The table below lists the Fermi velocity, density, Drude plasma energy and c-axis product of resistivity and mean free path of 7 crystals that contain copper, all calculated with r2SCAN in the unnamed plane-wave code.

```
crystal           mean Fermi velocity (×10⁵ m/s)  density (g/cm³)  Drude plasma energy (eV)  c-axis product of resistivity and mean free path (×10⁻¹⁶ Ω m²)
CuAg2 (I4/mmm)                              10.9             10.1                     8.850                                                           8.521
CuAg (WC type)                              11.6              9.8                     8.765                                                           8.481
NiCu3 (P4/mmm)                               5.4              9.3                     6.575                                                           8.414
NiCuRu (P3m1)                                3.3             10.3                     6.228                                                           8.916
NiCu2Ag (P4/mmm)                             5.0              9.7                     5.961                                                           8.522
CuPt3 (I4/mmm)                               2.7             18.6                     5.017                                                           9.753
NbCuRhRu (P4mm)                              4.4             10.5                     4.121                                                          23.142
```

Of the crystals listed, CuPt3 has the highest density, 18.6 g/cm³, and NiCu3 the lowest, 9.3 g/cm³. There is a general tendency in the table for the density to be higher when the c-axis product of resistivity and mean free path is larger. The trend does not hold for NiCu2Ag and CuAg2. With 8.522 ×10⁻¹⁶ Ω m², NiCu2Ag has the larger c-axis product of resistivity and mean free path (against 8.521 ×10⁻¹⁶ Ω m² for CuAg2), but its density is lower: 9.7 g/cm³ against 10.1 g/cm³.